# Volume per atom and density for a set of crystals that contain arsenic

The volume per atom and density listed here for 15 crystals that contain arsenic are calculated values (PBE, VASP 6.6.1).

| crystal | volume per atom (Å³) | density (g/cm³) |
|---|---|---|
| Al2B2As (P6/mmm) | 15.1 | 3.31 |
| TiNbAs6 (Fm-3m) | 30.1 | 4.06 |
| GaAs (Pmmn) | 26.3 | 4.57 |
| AlInAs2 (P-4m2) | 26.4 | 4.59 |
| AlB2As3 (P6/mmm) | 15.7 | 4.81 |
| AlGa5As6 (P-4m2) | 23.7 | 4.82 |
| AlIn2As3 (Imm2) | 27.4 | 4.86 |
| AlIn2B2As (Immm) | 19.7 | 4.96 |
| SiAs5 (F-43m) | 20.0 | 5.57 |
| As3Se2 (P-6m2) | 22.3 | 5.71 |
| Sb2As (Pnnm) | 28.1 | 6.27 |
| SnAs2 (I4/mmm) | 22.8 | 6.53 |
| In3As (Cu3Au type) | 25.9 | 6.73 |
| NdPb2As3 (P6/mmm) | 27.1 | 8.00 |
| AuAs (zinc blende) | 24.9 | 9.07 |

No pattern connecting density and volume per atom emerges from this table. Relation used here: density = 1.6605 × mean atomic mass / volume per atom, with mass in u, volume in Å³ and density in g/cm³. Although AlB2As3 and AlIn2As3 almost match in density, at 4.81 g/cm³ and 4.86 g/cm³, their volumes per atom differ clearly, at 15.7 Å³ and 27.4 Å³.